Computed transverse speed of sound, longitudinal speed of sound and formation energy of crystals of space group Cmmm

Below you find the transverse speed of sound, longitudinal speed of sound and formation energy for 14 crystals of space group Cmmm. The numbers are calculated values. We used MACE-MPA-0 in MACE.

<table>
<tr><th>crystal</th><th>transverse speed of sound (km/s)</th><th>longitudinal speed of sound (km/s)</th><th>formation energy (eV/atom)</th></tr>
<tr><td>V2ZnAl5</td><td>4.00</td><td>6.9</td><td>-0.214</td></tr>
<tr><td>CoNi3</td><td>3.44</td><td>6.3</td><td>0.010</td></tr>
<tr><td>Co2NiRu</td><td>3.52</td><td>6.3</td><td>0.151</td></tr>
<tr><td>MnFe4Co3</td><td>3.34</td><td>6.1</td><td>0.006</td></tr>
<tr><td>TiMo</td><td>2.68</td><td>5.8</td><td>-0.099</td></tr>
<tr><td>NbW</td><td>2.62</td><td>5.5</td><td>-0.050</td></tr>
<tr><td>Fe2CoNi</td><td>2.60</td><td>5.2</td><td>0.001</td></tr>
<tr><td>Ba4TiRuO8</td><td>2.77</td><td>5.1</td><td>-2.629</td></tr>
<tr><td>CeNi4Sn</td><td>2.43</td><td>4.7</td><td>-0.369</td></tr>
<tr><td>Fe7NiPt8</td><td>2.39</td><td>4.6</td><td>-0.224</td></tr>
<tr><td>TiNb</td><td>1.50</td><td>4.5</td><td>0.037</td></tr>
<tr><td>Na5In3O4</td><td>2.62</td><td>4.3</td><td>-1.024</td></tr>
<tr><td>ScNiPt4</td><td>1.97</td><td>4.2</td><td>-0.524</td></tr>
<tr><td>HfSn3Se8</td><td>1.22</td><td>2.9</td><td>-0.400</td></tr>
</table>

Of all crystals here, V2ZnAl5 has the highest transverse speed of sound: 4.00 km/s. HfSn3Se8 has the lowest transverse speed of sound: 1.22 km/s. Crystals with a higher transverse speed of sound tend to have a higher longitudinal speed of sound as well. Take Na5In3O4 and CeNi4Sn. The transverse speed of sound of Na5In3O4 is higher, 2.62 km/s against 2.43 km/s. But its longitudinal speed of sound is lower, 4.3 km/s against 4.7 km/s. Ba4TiRuO8 and NbW are another exception. Ba4TiRuO8 has the higher transverse speed of sound (2.77 km/s against 2.62 km/s). Yet its longitudinal speed of sound is lower: 5.1 km/s against 5.5 km/s. Among the crystals that contain cobalt, 4 in all, the mean transverse speed of sound is 3.23 km/s. Among the others it is 2.42 km/s.